## Density and volume per atom in a set of crystals of space group P4mm that contain sulfur

Using CP2K at the PBE level, I obtained the density and volume per atom for 6 crystals of space group P4mm that contain sulfur, as tabulated below. The mean atomic mass in the table is not a result of the calculations but follows directly from each formula.

```
crystal,mean atomic mass (u),density (g/cm³),volume per atom (Å³)
WSO6,38.99,4.999,12.95
Ta2SeSN2,83.49,10.328,13.42
YCd4SbSO3,74.04,6.024,20.41
BaTiS3,56.28,4.085,22.88
ZrPbS3,78.92,4.840,27.08
Ta3SbS10,70.37,3.034,38.51
```

Across the table, the volume per atom and the density broadly move in opposite directions. An exception is found for Ta2SeSN2 and WSO6: the volume per atom of Ta2SeSN2 is larger (13.42 Å³ against 12.95 Å³), yet its density is higher (10.328 g/cm³ against 4.999 g/cm³). The higher density of Ta2SeSN2 compared with WSO6 comes from its heavier atoms, with a mean atomic mass of 83.49 u against 38.99 u. Density equals the mean atomic mass over the volume per atom, so the greater mass outweighs the larger volume per atom of Ta2SeSN2. Ta2SeSN2 shows the highest density in the table, 10.328 g/cm³, while Ta3SbS10 shows the lowest, 3.034 g/cm³.